**Point defects in crystals that contain germanium: calculated density of states near the Fermi level, maximum shift of a host atom, outward shift of the neighbours and defect formation energy**

The table lists the density of states near the Fermi level, maximum shift of a host atom, outward shift of the neighbours and defect formation energy of 8 point defects in crystals that contain germanium. We calculate all values with r2SCAN in VASP.

```json
[
  {"crystal": "Si2GeC", "crystal structure": "R3m", "defect": "C-on-Si antisite (next to 1 C), cell of 28 atoms", "DOS within 0.4 eV of the Fermi level (states/eV per atom)": 0.037, "max. shift of a host atom (Å)": 0.315, "mean outward shift of neighbours (Å)": -0.31, "defect formation energy (eV)": 0.0},
  {"crystal": "Si2Ge3Sn", "crystal structure": "P3m1", "defect": "Sn-on-Si antisite (site 1 of 2), cell of 24 atoms", "DOS within 0.4 eV of the Fermi level (states/eV per atom)": 0.049, "max. shift of a host atom (Å)": 0.217, "mean outward shift of neighbours (Å)": 0.15, "defect formation energy (eV)": 0.1},
  {"crystal": "SnGeSiC", "crystal structure": "P6_3mc", "defect": "Si-on-Sn antisite, cell of 32 atoms", "DOS within 0.4 eV of the Fermi level (states/eV per atom)": 0.067, "max. shift of a host atom (Å)": 0.209, "mean outward shift of neighbours (Å)": -0.21, "defect formation energy (eV)": 0.0},
  {"crystal": "Si3GeSnC3", "crystal structure": "P3m1", "defect": "Si-on-Sn antisite, cell of 32 atoms", "DOS within 0.4 eV of the Fermi level (states/eV per atom)": 0.122, "max. shift of a host atom (Å)": 0.229, "mean outward shift of neighbours (Å)": -0.20, "defect formation energy (eV)": -2.0},
  {"crystal": "Si2GeSnC2", "crystal structure": "I-4m2", "defect": "Sn vacancy, cell of 29 atoms", "DOS within 0.4 eV of the Fermi level (states/eV per atom)": 0.206, "max. shift of a host atom (Å)": 0.165, "mean outward shift of neighbours (Å)": 0.16, "defect formation energy (eV)": 3.2},
  {"crystal": "W2MoSi3Ge3", "crystal structure": "Cm", "defect": "Ge vacancy (next to 2 Ge, 2 Mo, 3 Si and 3 W), cell of 26 atoms", "DOS within 0.4 eV of the Fermi level (states/eV per atom)": 0.326, "max. shift of a host atom (Å)": 0.214, "mean outward shift of neighbours (Å)": -0.05, "defect formation energy (eV)": 1.8},
  {"crystal": "LiPd2Ge", "crystal structure": "Heusler", "defect": "Li vacancy, cell of 31 atoms", "DOS within 0.4 eV of the Fermi level (states/eV per atom)": 0.460, "max. shift of a host atom (Å)": 0.043, "mean outward shift of neighbours (Å)": -0.04, "defect formation energy (eV)": 1.2},
  {"crystal": "Ti3Co3Si2Ge", "crystal structure": "P-62m", "defect": "Ge-on-Si antisite, cell of 27 atoms", "DOS within 0.4 eV of the Fermi level (states/eV per atom)": 0.654, "max. shift of a host atom (Å)": 0.055, "mean outward shift of neighbours (Å)": 0.04, "defect formation energy (eV)": 0.5}
]
```

The highest density of states near the Fermi level belongs to the Ge-on-Si antisite in Ti3Co3Si2Ge (0.654 states/eV per atom) and the lowest density of states near the Fermi level to the C-on-Si antisite in Si2GeC (0.037 states/eV per atom). The density of states near the Fermi level and the maximum shift of a host atom run in opposite directions: where the density of states near the Fermi level is higher, the maximum shift of a host atom is usually smaller. The trend does not hold for the Si-on-Sn antisite in Si3GeSnC3 and the Sn-on-Si antisite in Si2Ge3Sn. Although the density of states near the Fermi level of the Si-on-Sn antisite in Si3GeSnC3 is higher (0.122 states/eV per atom against 0.049 states/eV per atom), its maximum shift of a host atom is larger (0.229 Å against 0.217 Å). We consider only neutral defects, and their energies use the pure elements as reference for added or removed atoms.